We calculated the density, volume per atom and formation energy of 14 crystals of space group Cmcm with PBEsol, using the unnamed code. The results are collected in the table.

```
crystal   density (g/cm³)  volume per atom (Å³)  formation energy (eV/atom)
K2CrO4              2.610                17.653                      −2.044
Al2SiO5             3.622                 9.286                      −2.932
NaMgPO3             2.711                12.891                      −1.658
InPbI3              5.964                39.131                      −0.716
ThGe2               9.153                22.815                      −0.646
NiP                 6.308                11.803                      −0.294
Ca2AuN              6.320                19.123                      −0.831
Al2SnO5             4.757                11.024                      −2.502
VBiSe4              5.604                28.436                      −0.287
NaMgF3              3.117                11.112                      −3.205
ScSi                3.439                17.635                      −0.911
MgZn3Ag2            7.670                15.738                      −0.019
LaGa                6.537                26.499                      −0.589
TiGe                6.401                15.630                      −0.678
```

The density was highest for ThGe2 (9.153 g/cm³) and lowest for K2CrO4 (2.610 g/cm³). As a tendency, a higher formation energy went with a higher density in this table. Comparing VBiSe4 with TiGe gave an exception. VBiSe4 had a higher formation energy, −0.287 eV/atom against −0.678 eV/atom, and still a density that was lower, 5.604 g/cm³ against 6.401 g/cm³. NaMgPO3 and Al2SiO5 also went against the trend: NaMgPO3 had the higher formation energy (−1.658 eV/atom against −2.932 eV/atom), yet its density was lower than that of Al2SiO5 (2.711 g/cm³ against 3.622 g/cm³). We split the table into the 4 crystals that contain oxygen and the rest. Their mean densities were 3.425 g/cm³ and 6.051 g/cm³.